## Values of maximum atomic spin moment and mean nearest-neighbour distance in films with (111) faces

For 20 films with (111) faces, the maximum atomic spin moment and mean nearest-neighbour distance were calculated with PBEsol in GPAW 26.7.0 and are given below.

```
crystal,crystal structure,film,max. spin moment of an atom (μB),mean nearest-neighbour distance (Å)
CoRu(111),–,"8 Å, Ru at the surface",1.2,2.449
FeAg(111),–,"9 Å, Fe at the surface",2.9,2.710
Ni2Ag3Pt3(111),–,"9 Å, Pt at the surface",0.6,2.660
Co2Ni3(111),–,"10 Å, Co at the surface",1.8,2.426
CoCu2(111),fluorite,12.5 Å,1.5,2.324
Fe3Ge(111),–,"8 Å, Fe at the surface",2.3,2.497
CoAg(111),–,"8 Å, Ag at the surface",1.7,2.415
Co(111),fcc,10.0 Å,1.8,2.423
FePd3(111),Cu3Au type,6.6 Å,3.2,2.652
CoCu(111),–,"8 Å, Co at the surface",1.7,2.503
MnNi3(111),Cu3Au type,8.1 Å,3.4,2.451
Ni(111),fcc,8.0 Å,0.7,2.431
FeCu(111),–,"8 Å, Fe at the surface",2.5,2.522
Ni2Cu3(111),–,"10 Å, Ni at the surface",0.3,2.480
Fe2Ni3(111),–,"10 Å, Fe at the surface",2.4,2.451
AlNi3(111),Cu3Au type,8.1 Å,0.3,2.453
Fe(111),bcc,6.4 Å,2.8,2.356
LaMgTi2(111),–,"9 Å, Ti at the surface",0.8,2.940
Ni2Au3(111),–,"12 Å, Ni at the surface",0.6,2.664
Fe2Au3(111),–,"12 Å, Fe at the surface",2.9,2.714
```

A similar mean nearest-neighbour distance does not imply a similar maximum atomic spin moment: CoCu(111) has 2.503 Å and 1.7 μB, Ni2Cu3(111) has 2.480 Å and 0.3 μB. In this set, knowing the mean nearest-neighbour distance gives no useful indication of the maximum atomic spin moment. Crystals that contain iron, 7 in total, average 2.7 μB in maximum atomic spin moment. The remaining crystals average 1.3 μB.